## Effective electron mass, band gap and ionisation energy of single layers

Using VASP 6.6.1 with PBE, we computed the effective electron mass, band gap and ionisation energy of 9 single layers. The table summarizes the results.

```
crystal      electron mass (mₑ)  band gap (eV)  ionisation energy (eV)
Bi4Te3S3                  0.130           0.50                    5.56
Ge6Sn2Se5S3               0.247           1.08                    4.75
HfSe2                     0.332           0.63                    5.57
InCl                      0.352           2.79                    5.24
Hf2TiSnS8                 0.368           0.70                    6.38
ZnPb2O3                   0.458           1.93                    4.11
SbI3                      0.496           2.22                    6.24
CdF2                      0.554           3.83                    8.83
AuCl                      2.550           2.38                    5.71
```

Of all entries, AuCl has the largest effective electron mass, at 2.550 mₑ, and Bi4Te3S3 the smallest, at 0.130 mₑ. Broadly, a larger band gap goes with a larger effective electron mass in this set. Compare InCl and ZnPb2O3: InCl has the larger band gap, 2.79 eV against 1.93 eV, yet its effective electron mass of 0.352 mₑ is smaller than the 0.458 mₑ found for ZnPb2O3.